# Calculated bulk modulus, elastic constant C11 and maximum zone-centre phonon frequency without LO shift for crystals of space group R3

The table gives calculated bulk modulus, elastic constant C11 and maximum zone-centre phonon frequency without LO shift for 13 crystals of space group R3. The calculations were done in VASP at the PBEsol level.

```
crystal     bulk modulus (GPa)  C11 (GPa)  max. phonon at Γ, no LO shift (cm⁻¹)
Co3IrSi4                 248.4     383.05                                436.20
Co3PtSi4                 234.4     351.91                                406.37
Co3NiSi3Ge               217.9     363.90                                420.80
LuAl3O6                  201.2     388.17                                730.83
Al2Ga3InN6               181.9     329.20                                719.73
Hf2ZnCdO6                158.7     293.67                                662.11
LaLuSc2O6                152.7     294.72                                655.90
MgCdSn2O6                144.6     276.93                                609.66
AlFeBi2O6                126.3     255.67                                671.78
Li2TaBiO6                118.5     213.07                                771.05
Hf3Sn3N8                 112.3     168.40                                780.55
Al2Ga3InP6                81.5     146.42                                447.17
Sc2GaInSe6                69.2     102.76                                248.87
```

Most of the time, the crystals whose elastic constant C11 is higher are also the ones whose bulk modulus is higher. One case that goes against this is LuAl3O6 compared with Co3PtSi4. With an elastic constant C11 of 388.17 GPa against 351.91 GPa, LuAl3O6 has the higher elastic constant C11, but its bulk modulus of 201.2 GPa is lower than the 234.4 GPa of Co3PtSi4. We split the table into the 3 crystals that contain silicon and the others. The mean bulk modulus is 233.6 GPa for the first group and 134.7 GPa for the second.